**Listing of lattice parameter b, lattice parameter a and minimum direct gap for crystals of space group I2_12_12_1**

The table lists lattice parameter b, lattice parameter a and minimum direct gap for 13 crystals of space group I2_12_12_1, calculated with r2SCAN in VASP 6.6.1.

```
crystal,b (Å),a (Å),minimum direct gap (eV)
CaSiAsP,6.720,6.68,1.80
MgSnSbP,6.284,6.11,0.81
MgSnBiP,6.376,6.07,0.27
Cd2SeS,6.011,6.01,1.24
SnSeS,6.101,5.92,2.00
AlGaSbAs,5.924,5.92,1.12
LaZrNO2,5.891,5.88,2.86
LaHfNO2,5.848,5.84,3.11
ZnSiSbAs,5.865,5.81,0.68
GaAgSeS,5.981,5.76,1.22
ZnSnAsP,5.763,5.74,0.76
TiSeS,5.731,5.65,1.65
SiGe,5.548,5.55,0.90
```

Of all entries, LaHfNO2 has the largest minimum direct gap, 3.11 eV, and MgSnBiP the smallest, 0.27 eV. Knowing the lattice parameter a of a crystal here says little about its minimum direct gap.